In a series of VASP 6.6.1 calculations with PBE, the formation energy and mean nearest-neighbour distance were determined for 9 crystals that contain titanium, and the table summarizes the outcome. No calculation was needed for the mean atomic mass, which is obtained directly from the chemical formula.

| crystal | mean atomic mass (u) | formation energy (eV/atom) | mean nearest-neighbour distance (Å) |
|---|---|---|---|
| K2La2Ti3O10 (I4/mmm) | 38.8 | -3.0524 | 2.0817 |
| TiNbV2O8 (Pm) | 30.9 | -2.6199 | 1.9321 |
| Zr2HfTi2N5 (I4/mmm) | 52.7 | -1.7092 | 2.2027 |
| TiIr2WO8 (Pm) | 62.0 | -1.6209 | 1.9575 |
| Hf4TiCN4 (R3m) | 83.0 | -1.6044 | 2.2349 |
| ZrTiGe2 (Pmmn) | 71.1 | -0.5378 | 2.6763 |
| Ti2Si (R-3m) | 41.3 | -0.1820 | 2.4747 |
| TiFeCoNi (P4mm) | 55.3 | -0.1772 | 2.4764 |
| TiCr2 (P6_3/mmc) | 50.6 | -0.0909 | 2.5307 |

The mean nearest-neighbour distance spans a range from 1.9321 Å for TiNbV2O8 up to 2.6763 Å for ZrTiGe2. As a rule, though not without exceptions, the crystals with a larger mean nearest-neighbour distance are also those with a higher formation energy. One pair that departs from this trend is ZrTiGe2 and TiFeCoNi. Although the mean nearest-neighbour distance of ZrTiGe2 is larger (2.6763 Å compared with 2.4764 Å), its formation energy of -0.5378 eV/atom is lower than the -0.1772 eV/atom found for TiFeCoNi.